**Point defects in crystals that contain molybdenum, calculated change in volume per atom and distance to the site's neighbours**

This page collects calculated change in volume per atom and distance to the site's neighbours for 11 point defects in crystals that contain molybdenum. The calculations used SevenNet-l3i5 in SevenNet 0.13.0.

```
crystal	crystal structure	defect	change in volume (%)	mean distance to neighbours (Å)
TaMoN	P4/nmm	25% As	22.626	2.832
ZrMoN2	P-6	16.7% Pb	2.026	2.642
Nb2AlMo2C3	P6_3/mmc	25% Cd	1.236	3.100
WMoO6	P4/n	H-doped, cell of 32 atoms	0.877	1.806
Ru6WMo	P-6m2	5.56% Ag	0.865	2.777
MoSi2	I4/mmm	Ge-doped, cell of 27 atoms	0.848	2.646
ReMo3	P4/mmm	8.33% Ta	0.600	2.767
NbMoN2	Pmm2	6.25% C	0.203	2.187
W3Mo2	I4/mmm	Ti-doped, cell of 25 atoms	0.064	2.750
ZrMo2	I4_1/amd	12.5% Sc, −0.8% biaxial strain in the (001) plane	-0.219	3.183
MoC	P6_3/mmc	Ti-doped, cell of 32 atoms	-0.274	2.201
```

We see no clear pattern between change in volume per atom and distance to the site's neighbours in this set. The change in volume per atom ranges from −0.274 % for Ti-doped MoC to 22.626 % for TaMoN with 25% As.

H-doped WMoO6 and Ru6WMo with 5.56% Ag have nearly the same change in volume per atom, 0.877 % and 0.865 %. Their distance to the site's neighbours differs clearly: 1.806 Å against 2.777 Å. Among the entries, 3 contain nitrogen. Their change in volume per atom averages 8.285 %, while the other crystals average 0.500 %.